Crystals that contain barium: calculated Fermi velocity and formation energy

We calculated the Fermi velocity and formation energy of 12 crystals that contain barium using PBEsol as implemented in VASP, and the results are collected in the following table.

```
crystal	structure	mean Fermi velocity (×10⁵ m/s)	formation energy (eV/atom)
BaAlAg2	R-3m	5.8	-0.236
BaHfC2	R3m	2.0	0.806
Ba2P	R-3m	2.9	-0.849
BaN2	I4/mmm	5.5	-0.680
BaInAg2	R-3m	5.1	-0.259
BaPtPb	P-6m2	5.5	-0.533
BaSr	Cmmm	3.3	-0.003
BaPdO2	P4/mmm	2.7	-1.622
BaO2	fluorite	1.3	-1.147
BaLu2Ta	P-6m2	2.7	0.448
BaGe2	CdI2 type	4.4	-0.579
BaSb2	P6/mmm	5.3	-0.659
```

The data do not reveal a clear dependence of the formation energy on the Fermi velocity. The highest Fermi velocity in the table is found for BaAlAg2, at 5.8 ×10⁵ m/s, and the lowest for BaO2, at 1.3 ×10⁵ m/s.